Calculated minimum direct gap, surface energy and ionisation energy of films that contain carbon

I ran PBEsol calculations in VASP for 18 films that contain carbon. The table gives the resulting minimum direct gap, surface energy and ionisation energy for each of them.

| crystal | crystal structure | film | minimum direct gap (eV) | surface energy (J/m²) | ionisation energy (eV) |
|---|---|---|---|---|---|
| CO2(0001) | P3_121 | 7.7 Å | 5.512 | -0.717 | 9.22 |
| BaCO3(100) | C2/m | 6.7 Å | 3.901 | 0.343 | 5.38 |
| KC(100) | Immm | 9.3 Å | 3.085 | 0.300 | 3.79 |
| LiHC2O2(010) | P-1 | 9.4 Å | 2.994 | 0.292 | 6.28 |
| CaCd2C3N6(010) | C2/m | 10.7 Å | 2.814 | 0.460 | 5.37 |
| MgCd2C3N6(010) | C2/m | 10.3 Å | 2.566 | 0.521 | 5.05 |
| Al2CO(11-20) | P-6m2 | 8.6 Å | 2.439 | 1.351 | 5.18 |
| ZnSnTeC(11-20) | R3m | 3.8 Å | 1.454 | 0.493 | 5.06 |
| AlInTeC(11-20) | R3m | 3.6 Å | 1.114 | 0.454 | 5.06 |
| Al2TeC(11-20) | R3m | 7.2 Å | 0.864 | 0.590 | 4.72 |
| Al6SeC3S2(10-10) | P31m | 5.2 Å | 0.812 | 1.326 | 4.55 |
| SiGe5C6(10-10) | P31m | 14.3 Å | 0.790 | 1.046 | 4.52 |
| Rb4PdPtC4(11-20) | P-3m1 | 8.0 Å | 0.772 | 0.369 | 2.59 |
| VGaC2(11-20) | R3m | 8.2 Å | 0.714 | 1.998 | 4.47 |
| NbSiC2(11-20) | P6_3mc | 6.4 Å | 0.577 | 1.661 | 4.18 |
| Si2Ge5C(11-20) | P3m1 | 7.5 Å | 0.573 | 0.553 | 4.85 |
| Si3GeC2(100) | Imm2 | 6.2 Å | 0.556 | 1.631 | 5.18 |
| LaLuCO(11-20) | R3m | 3.6 Å | 0.396 | 1.120 | 2.48 |

As a rule, where the minimum direct gap is larger, the surface energy is lower. There are exceptions, such as Al2CO(11-20) and Rb4PdPtC4(11-20): Al2CO(11-20) has the larger minimum direct gap (2.439 eV against 0.772 eV), yet its surface energy is higher (1.351 J/m² against 0.369 J/m²). With minimum direct gap values of 0.577 eV and 0.573 eV, NbSiC2(11-20) and Si2Ge5C(11-20) are hard to tell apart by minimum direct gap. Their surface energy separates them clearly, 1.661 J/m² against 0.553 J/m². Of all entries, VGaC2(11-20) has the highest surface energy, at 1.998 J/m², and CO2(0001) the lowest, at -0.717 J/m².